## Calculated surface energy and work function of films that contain silicon

For each of 9 films that contain silicon, the table gives the surface energy and work function as calculated with PBE in CP2K.

| crystal | crystal structure | film | surface energy (J/m²) | work function (eV) |
|---|---|---|---|---|
| W3Si5Ge(010) | Imm2 | 4.9 Å | 2.702 | 5.0 |
| WMoSi4(100) | Cmmm | 4.6 Å | 2.221 | 4.4 |
| PdPtSi2(010) | Pmc2_1 | 18.3 Å | 1.971 | 4.9 |
| Co2NiSi6(100) | Immm | 5.7 Å | 1.651 | 4.9 |
| TiIrSi2(010) | P2_1/m | 4.0 Å | 1.480 | 5.0 |
| NiPdSiGe(010) | Pmc2_1 | 12.1 Å | 1.418 | 4.3 |
| LaPd2Si2(100) | I4/mmm | 6.5 Å | 1.385 | 3.8 |
| Si9Pb(11-20) | R3m | 4.0 Å | 0.884 | 4.3 |
| SiGe2Pb(100) | Pmn2_1 | 6.3 Å | 0.584 | 4.2 |

Crystals with a larger work function tend to have a higher surface energy as well. The tendency does not hold for TiIrSi2(010) and WMoSi4(100). Here the crystal with the larger work function, TiIrSi2(010) (5.0 eV against 4.4 eV), has the lower surface energy (1.480 J/m² against 2.221 J/m²).